# Calculated lattice parameter a, minimum optical phonon frequency and transverse speed of sound, crystals of space group I4/mmm that contain tin

For 8 crystals of space group I4/mmm that contain tin, the lattice parameter a, minimum optical phonon frequency and transverse speed of sound were calculated with PBEsol using the unnamed code. The results are tabulated below. Mean atomic mass was not a result of the runs. It was worked out from each formula.

| crystal | a (Å) | mean atomic mass (u) | min. optical phonon at Γ (cm⁻¹) | transverse speed of sound (km/s) |
|---|---|---|---|---|
| MoSn2 | 3.564 | 111.12 | 151.52 | 3.17 |
| Nb4Sn3 | 3.568 | 103.96 | 74.54 | 2.90 |
| InNiSn | 4.358 | 97.41 | 65.93 | 2.21 |
| Sc2FeGe2Sn4 | 4.417 | 85.10 | 46.40 | 2.13 |
| Sn5Te4Se | 4.403 | 118.29 | -47.19 | 2.10 |
| AgPdSn | 3.884 | 111.00 | 68.13 | 1.81 |
| NiAuSn | 4.033 | 124.79 | 64.34 | 1.54 |
| AgAuSn | 4.102 | 141.18 | 39.33 | 1.44 |

The table showed a tendency for the minimum optical phonon frequency to be higher in crystals whose transverse speed of sound was higher. Against this tendency, the minimum optical phonon frequency of Sc2FeGe2Sn4 (46.40 cm⁻¹) was lower than that of AgPdSn (68.13 cm⁻¹), even though Sc2FeGe2Sn4 had the higher transverse speed of sound (2.13 km/s against 1.81 km/s). The transverse speed of sound was highest for MoSn2 (3.17 km/s) and lowest for AgAuSn (1.44 km/s). Imaginary phonon frequencies were entered in the table as negative numbers. Any such entry showed that the structure was not stable in this form.